Mean nearest-neighbour distance, density and formation energy for a set of crystals of space group P-3m1 that contain selenium

The mean nearest-neighbour distance, density and formation energy in the following table were computed in VASP with PBE, for 17 crystals of space group P-3m1 that contain selenium. The mean atomic mass is given by the formula alone, so it is not a calculated result.

```
crystal      mean atomic mass (u)  mean nearest-neighbour distance (Å)  density (g/cm³)  formation energy (eV/atom)
Sn3TeSe2                    106.9                               3.0603              6.1                      −0.388
ZrTi2Pb3Se9                 101.3                               2.6430              6.1                      −0.673
Ag3Bi2PSe6                  103.9                               2.8416              7.3                      −0.133
Ag3Bi2AsSe6                 107.5                               2.8655              7.4                      −0.190
Ge2SnSe3                     83.5                               2.8758              5.7                      −0.278
Hg3TeSe2                    147.9                               2.9335              9.5                      −0.029
Sn3Te2Se                    115.1                               3.1233              6.1                      −0.332
CdSn2Se3                     97.8                               2.9608              6.1                      −0.442
HgPd2Se3                    108.4                               2.5585              8.2                      −0.313
Gd8Se3SO8                    82.7                               2.4493              7.6                      −3.094
Sc2GaInSe6                   74.8                               2.6711              4.7                      −0.891
Ag3Bi2SbSe6                 111.4                               2.8967              7.4                      −0.239
Mg2PbSe2S                    74.3                               2.7841              5.4                      −1.011
CdPtSe2                     116.4                               2.8141              7.5                      −0.206
CsAu3Se2                    147.0                               2.7109              7.0                      −0.498
Hg2PbSe2S                   133.1                               2.8974              8.8                      −0.171
HgPt2Se3                    137.9                               2.5575             10.3                      −0.358
```

Of all the crystals here, HgPt2Se3 has the highest density (10.3 g/cm³), while Sc2GaInSe6 has the lowest (4.7 g/cm³). As a rule, a higher mean atomic mass goes with a higher density in this table, with some exceptions. This does not hold for Sn3Te2Se and Gd8Se3SO8. Although Sn3Te2Se has a higher mean atomic mass, 115.1 u against 82.7 u, its density of 6.1 g/cm³ is lower than the 7.6 g/cm³ of Gd8Se3SO8. The volume per atom explains why Sn3Te2Se comes out less dense than Gd8Se3SO8 despite its heavier atoms. Each atom in Sn3Te2Se has 31.12 Å³, while in Gd8Se3SO8 it has 18.05 Å³.

Whether every one of these crystals can be made is not something these calculations can tell us, and a few exist only on paper.